**Computed formation energy and density for crystals that contain sodium**

Table 1 lists the formation energy and density of 13 crystals that contain sodium, calculated at the vdW-DF-cx level with SIESTA 5.4.2. The mean atomic mass is not a calculated quantity but follows directly from the chemical formula.

| crystal | formation energy (eV/atom) | density (g/cm³) | mean atomic mass (u) |
|---|---|---|---|
| Na3LiH4 (Pm-3m) | −0.31 | 1.3 | 9.99 |
| NaC12 (P6/mmm) | 0.10 | 2.2 | 12.86 |
| NaSi (CsCl type) | 0.41 | 2.1 | 25.54 |
| NaLi2As (Heusler) | −0.63 | 2.7 | 27.95 |
| Na5InS4 (P2_1/m) | −1.22 | 2.5 | 35.80 |
| NaLiNbS2 (P3m1) | −1.04 | 3.2 | 37.39 |
| Na4IrRuO6 (C2) | −1.46 | 5.9 | 40.10 |
| Na2V3TeS6 (P-62m) | −1.18 | 3.8 | 43.23 |
| K5NaSe3 (P-62m) | −1.06 | 2.4 | 50.60 |
| Na4HgP2 (R-3m) | −0.42 | 3.2 | 50.64 |
| Na2HfSnO4 (Cm) | −2.07 | 5.4 | 50.90 |
| Na2Hg2CS (P-6m2) | 0.34 | 6.7 | 81.87 |
| NaBiSe2 (R-3m) | −0.81 | 6.0 | 97.48 |

With few exceptions, the density is higher where the mean atomic mass is higher. Exceptions do occur. K5NaSe3 has a higher mean atomic mass than NaLiNbS2 (50.60 u against 37.39 u), yet its density is lower (2.4 g/cm³ against 3.2 g/cm³).

In the comparison between K5NaSe3 and NaLiNbS2, the heavier atoms of K5NaSe3 are more than offset by the room they take up: 34.89 Å³ per atom against 19.57 Å³. Density being mean atomic mass divided by volume per atom, K5NaSe3 is the less dense crystal. A further exception is Na4HgP2 compared with Na4IrRuO6: its mean atomic mass is higher (50.64 u against 40.10 u), yet its density is lower (3.2 g/cm³ against 5.9 g/cm³). A larger volume per atom (26.09 Å³ against 11.35 Å³) makes Na4HgP2 the less dense of the two, although its atoms are heavier than those of Na4IrRuO6. This follows from density being the mean atomic mass over the volume per atom.